Screening of crystals of space group Cmmm: volume per atom and Poisson's ratio

Listed below are the volume per atom and Poisson's ratio of 8 crystals of space group Cmmm, as obtained from calculations at the PET-OMat-S level with UPET.

```
crystal    volume per atom (Å³)  Poisson's ratio
K4NaAgCl6                 29.29             0.28
Zr2InCdNi                 19.99             0.30
ZnAg3                     17.12             0.38
YNi2Pt3                   16.43             0.32
AlNiCu2                   12.13             0.37
Hf3CN2                    11.96             0.23
Al3FeNi4                  11.90             0.35
Hf3VO8                    10.50             0.32
```

ZnAg3 shows the highest Poisson's ratio in the set, 0.38, while the lowest Poisson's ratio, 0.23, is found for Hf3CN2. No clear relation between volume per atom and Poisson's ratio is apparent in this table. With volume per atom values of 11.96 Å³ and 11.90 Å³, Hf3CN2 and Al3FeNi4 are almost indistinguishable in this respect, whereas their Poisson's ratio values, 0.23 and 0.35, are clearly distinct.